The entries of the following table give the minimum direct gaps of 11 crystals that contain chlorine, as computed with PBE in VASP. All structures entering these calculations had previously been relaxed with PBEsol. Unlike the other columns, the mean atomic mass does not come from the calculations. It is fixed by the formula of each crystal.

| crystal | structure | minimum direct gap (eV) | mean atomic mass (u) |
|---|---|---|---|
| CaCl2 | fluorite | 4.85 | 37.0 |
| CsCl | rock salt | 5.09 | 84.2 |
| NaAgCl2 | Amm2 | 2.19 | 50.4 |
| Li4PCl | R-3m | 0.74 | 15.7 |
| ZnCl2 | Pna2_1 | 4.14 | 45.4 |
| BaCl2 | P-62m | 4.55 | 69.4 |
| TlBiCl4 | Cmmm | 1.62 | 92.5 |
| Cs2GeI3Cl3 | R3m | 0.32 | 91.7 |
| Cs2Pb2IBr2Cl3 | Pmm2 | 1.63 | 107.3 |
| Li2AuCl3 | P-3m1 | 1.96 | 52.9 |
| Ca5Br8Cl2 | P4/n | 4.43 | 60.7 |

The minimum direct gap ranges from 0.32 eV for Cs2GeI3Cl3 to 5.09 eV for CsCl. No clear relation between the mean atomic mass and the minimum direct gap is apparent in this table.